Table below has 12 crystals that contain aluminium. Columns: density and mean nearest-neighbour distance. All values calculated with GFN1-xTB in tblite 0.8.0.

| crystal | structure | density (g/cm³) | mean nearest-neighbour distance (Å) |
|---|---|---|---|
| AlIn4As2P3 | Cm | 4.726 | 2.534 |
| Al2In6AsP7 | P3m1 | 4.267 | 2.506 |
| Al2In2As3P | R3m | 4.691 | 2.462 |
| Al5InP6 | Cm | 2.705 | 2.411 |
| Al3Ga2InP6 | Pm | 3.217 | 2.408 |
| Al2GaAs3 | Imm2 | 4.298 | 2.428 |
| Al2GaInAsP3 | Ima2 | 3.715 | 2.411 |
| Al3Ga6InSb2P12 | C2 | 3.747 | 2.411 |
| Al2GaInAs2P2 | R3m | 4.087 | 2.401 |
| Al3Ga4InAs8 | P3m1 | 4.814 | 2.442 |
| AlIn2P3 | Cm | 3.936 | 2.456 |
| Al3GaP4 | Amm2 | 2.630 | 2.406 |

For density, Al3Ga4InAs8 is at the top with 4.814 g/cm³ and Al3GaP4 at the bottom with 2.630 g/cm³. Where the mean nearest-neighbour distance is larger, the density is mostly higher as well. One case that does not fit: Al5InP6 against Al2GaInAs2P2. The mean nearest-neighbour distance of Al5InP6 is larger (2.411 Å against 2.401 Å). Its density is lower (2.705 g/cm³ against 4.087 g/cm³). Al2In6AsP7 and Al3Ga4InAs8 are another exception. Al2In6AsP7 has the larger mean nearest-neighbour distance (2.506 Å against 2.442 Å), but its density is lower (4.267 g/cm³ against 4.814 g/cm³). Similar mean nearest-neighbour distance, different density: Al2GaInAsP3 (2.411 Å, 3.715 g/cm³) and Al3GaP4 (2.406 Å, 2.630 g/cm³).